For 11 films that contain cadmium, the band gap and net spin moment per atom were computed at the PBE level in VASP 6.6.1 and are listed here.

\begin{tabular}{lrrrr}
\hline
crystal & crystal structure & film & band gap (eV) & net moment per atom (μB) \\
\hline
CdNiSe2(11-20) & R3m & 6.1 Å & 0.00 & 0.1 \\
MnZn2CdO4(110) & – & 9 Å, Mn at the surface & 0.00 & 0.6 \\
MnCdTe2(10-10) & P-3m1 & 14.7 Å & 0.00 & 1.2 \\
LiCdFe2As2(100) & – & 8 Å, Cd at the surface & 0.00 & 0.6 \\
SmCd(110) & CsCl type & 5.5 Å & 0.00 & 3.2 \\
Mn2CdO3(110) & – & 9 Å, Cd at the surface & 0.00 & 1.4 \\
EuCd2As2(0001) & P-3m1 & 21.8 Å & 0.00 & 1.4 \\
CdCoCu4O6(100) & – & 8 Å, Cd at the surface & 0.00 & 0.2 \\
Mn3CdTe4(10-10) & P-3m1 & 11.0 Å & 0.00 & 1.6 \\
MnCdSe2(11-20) & R3m & 8.6 Å & 0.51 & 1.2 \\
MnCdS2(11-20) & R3m & 8.2 Å & 0.60 & 1.2 \\
\hline
\end{tabular}

The largest net spin moment per atom in the table was found for SmCd(110), at 3.2 μB. The smallest net spin moment per atom was that of CdNiSe2(11-20), at 0.1 μB. Sorting the crystals by band gap did not bring the net spin moment per atom into any clear order.